Films that contain palladium: work function and mean nearest-neighbour distance

The table lists work function and mean nearest-neighbour distance for 14 films that contain palladium. All values were calculated with PBEsol in the unnamed code.

```
crystal,crystal structure,film,work function (eV),mean nearest-neighbour distance (Å)
Ni3Pd(110),–,"8 Å, Pd at the surface",5.20,2.44
PdPtW(100),Imm2,4.1 Å,5.00,2.60
Ag2Au3Pd5(110),–,"10 Å, Ag at the surface",4.95,2.77
Ag3Au11Pd4(110),–,"8 Å, Pd at the surface",4.89,2.73
Fe6PdPt(111),–,"8 Å, Pd at the surface",4.89,2.55
GaNiPdAs(010),Pmn2_1,11.3 Å,4.85,2.40
Ni3Pd5Pt2Ge10(100),–,"9 Å, Pt at the surface",4.84,2.42
NiPdSiGe(001),P2_1,5.6 Å,4.73,2.35
Ni5Pd(100),C2/m,11.3 Å,4.69,2.41
Co2NiPd(11-20),R-3m,3.8 Å,4.61,2.34
Fe2Ni3PdB3(010),–,"8 Å, Pd at the surface",4.53,2.02
SrPdAs(11-20),P6_3/mmc,8.5 Å,3.77,2.65
SrPdP(11-20),P6_3/mmc,10.2 Å,3.66,2.59
Ti2Pd(101),–,"12 Å, Ti at the surface",3.36,2.66
```

The work function does not follow the mean nearest-neighbour distance in any clear way in these data. The mean nearest-neighbour distance is 2.60 Å for PdPtW(100) and 2.59 Å for SrPdP(11-20), almost equal. The work function, however, is 5.00 eV and 3.66 eV. The work function ranges from 3.36 eV for Ti2Pd(101) to 5.20 eV for Ni3Pd(110).